With UPET, the change in volume per atom and distance to the site's neighbours were computed at the PET-OMAD-S level for 12 point defects in crystals that contain germanium, which are collected in the following table.

| crystal | crystal structure | defect | change in volume (%) | mean distance to neighbours (Å) |
|---|---|---|---|---|
| SiGe6Sn | P3m1 | Ga-doped, cell of 32 atoms | -1.675 | 2.41 |
| Li2CdGeSe4 | I-42m | Zn-doped, cell of 40 atoms | -1.239 | 2.47 |
| Si7Ge | R3 | P-doped, cell of 32 atoms | -0.836 | 2.33 |
| W4Si5Ge3 | Cm | Mo-doped, cell of 36 atoms | -0.072 | 2.66 |
| SiGe6 | C2/m | 16.7% Ga | 0.240 | 2.42 |
| Ge | R-3 | As-doped, cell of 32 atoms | 0.535 | 2.54 |
| SiGe7 | P3m1 | In-doped, cell of 32 atoms | 1.911 | 2.55 |
| Si2GeSnO8 | Immm | 25% Al | 2.000 | 1.90 |
| Ti3GeC2 | P6_3/mmc | 25% B | 2.104 | 2.20 |
| Si3Ge | R3 | Bi-doped, cell of 24 atoms | 2.807 | 2.67 |
| W3Si5Ge | Fmm2 | Bi-doped, cell of 27 atoms | 3.824 | 2.75 |
| GeO2 | rutile | 12.5% F | 6.662 | 2.11 |

In this table, the change in volume per atom does not follow the distance to the site's neighbours in any clear way. The distance to the site's neighbours ranges from 1.90 Å for Si2GeSnO8 with 25% Al to 2.75 Å for Bi-doped W3Si5Ge.